# Summary of computed elastic constant C13, band gap, elastic constant C12 and elastic constant C33 for crystals that contain tin

Listed below are the elastic constant C13, band gap, elastic constant C12 and elastic constant C33 of 10 crystals that contain tin, each computed at the PBE level with the unnamed code.

```
crystal	C13 (GPa)	band gap (eV)	C12 (GPa)	C33 (GPa)
Ti2SnPb3O9 (P4mm)	50.42	1.169	89	50.58
Si3Ge2SnC2 (P3m1)	39.30	0.000	64	243.39
NiSnPF (P4/mmm)	38.50	0.000	35	266.66
Mg2SiSnN4 (I-4)	121.38	2.016	95	182.23
NiPtSn2 (P-3m1)	81.20	0.000	101	220.85
Hf3Sn3N8 (P-6)	84.63	1.057	110	240.99
Ge3Sn3N8 (R3)	65.79	0.463	75	265.41
BaSnSO2 (P4/mmm)	28.83	0.000	85	149.79
Mg4Si3SnN8 (R3m)	60.85	0.853	87	292.55
Mg4SiSn3As8 (P3m1)	23.72	0.000	41	77.06
```

For the 4 crystals that contain nitrogen, the band gap averaged 1.097 eV. The other crystals averaged 0.195 eV. When the crystals were compared pairwise, the one with the larger band gap usually also had the higher elastic constant C13. Compared with NiPtSn2, Ti2SnPb3O9 had a larger band gap (1.169 eV against 0.000 eV) but a lower elastic constant C13 (50.42 GPa against 81.20 GPa), contrary to the trend.